For 13 crystals of space group P6_3/mmc, the minimum optical phonon frequency and c-axis product of resistivity and mean free path were calculated with PBEsol in VASP. The results are listed in the table below.

| crystal | min. optical phonon at Γ (cm⁻¹) | c-axis product of resistivity and mean free path (×10⁻¹⁶ Ω m²) |
|---|---|---|
| Ti2Zn | 41.08 | 5.78 |
| Ti2In | 48.75 | 5.92 |
| LaZnSi | 102.19 | 19.22 |
| Ca | 44.86 | 15.34 |
| ReB2 | 152.21 | 6.22 |
| LiAgGe | 30.26 | 8.97 |
| ReP2 | 103.80 | 8.62 |
| YGaAu | 31.12 | 7.58 |
| CdCuSi | -49.09 | 6.28 |
| LiAuGe | 37.60 | 9.16 |
| Mg2Sn | 30.77 | 12.10 |
| Au | 28.96 | 9.05 |
| Pt | 25.01 | 7.93 |

No crystal in the table exceeds the c-axis product of resistivity and mean free path of LaZnSi, which is 19.22 ×10⁻¹⁶ Ω m², and none falls below that of Ti2Zn, which is 5.78 ×10⁻¹⁶ Ω m². Sorted by c-axis product of resistivity and mean free path, the crystals show no systematic order in minimum optical phonon frequency. Similar c-axis products of resistivity and mean free path do not imply similar minimum optical phonon frequencies. ReB2 has a c-axis product of resistivity and mean free path of 6.22 ×10⁻¹⁶ Ω m² and CdCuSi one of 6.28 ×10⁻¹⁶ Ω m², yet their minimum optical phonon frequencies are 152.21 cm⁻¹ and -49.09 cm⁻¹.

A negative value in the phonon table is an imaginary frequency. It follows that the structure is not stable in the form considered.